Calculated values of formation energy, band gap and volume per atom for crystals that contain lithium

The following table reports calculated formation energy, band gap and volume per atom for 14 crystals that contain lithium, obtained with PBE in the unnamed plane-wave code.

| crystal | formation energy (eV/atom) | band gap (eV) | volume per atom (Å³) |
|---|---|---|---|
| LiY6Ag (P-6m2) | 0.092 | 0.0 | 28.7 |
| Na2LiTlTe3 (P4/mmm) | -0.503 | 0.0 | 34.4 |
| LiY6Sc (P-6m2) | 0.096 | 0.0 | 30.2 |
| LiAg4Sb2 (R-3m) | -0.090 | 0.0 | 20.8 |
| LiScTa (P6_3/mmc) | 0.373 | 0.0 | 18.7 |
| Li4Cd2CS2 (P4/mmm) | -0.278 | 0.0 | 15.9 |
| Li2PdO2 (C2) | -1.270 | 0.2 | 10.8 |
| NaLiO (I4/mmm) | -1.342 | 0.4 | 14.8 |
| LiAgF2 (I-42d) | -1.920 | 1.4 | 13.9 |
| LiNbAgSbO6 (R3) | -1.695 | 1.6 | 11.7 |
| NaLiNbSbO6 (R3) | -2.029 | 2.6 | 11.5 |
| LiGaO2 (P6_3/mmc) | -1.778 | 2.7 | 11.1 |
| LiNbO3 (R3c) | -2.575 | 3.5 | 10.9 |
| Na3LiC2O6 (Cm) | -1.750 | 3.8 | 12.1 |

Of all entries, the volume per atom is largest for Na2LiTlTe3, at 34.4 Å³, and smallest for Li2PdO2, at 10.8 Å³. The volume per atom and the band gap are inversely correlated: where the volume per atom is larger, the band gap is usually smaller.

Comparing Na3LiC2O6 and Li2PdO2 shows a deviation from this behaviour, since Na3LiC2O6 combines a larger volume per atom (12.1 Å³ against 10.8 Å³) with a band gap that is larger (3.8 eV against 0.2 eV). A comparison of Li2PdO2 and LiNbO3 reveals a clear difference in band gap (0.2 eV and 3.5 eV) despite nearly equal values of the volume per atom (10.8 Å³ and 10.9 Å³).

Band gaps calculated with PBE are usually smaller than measured ones.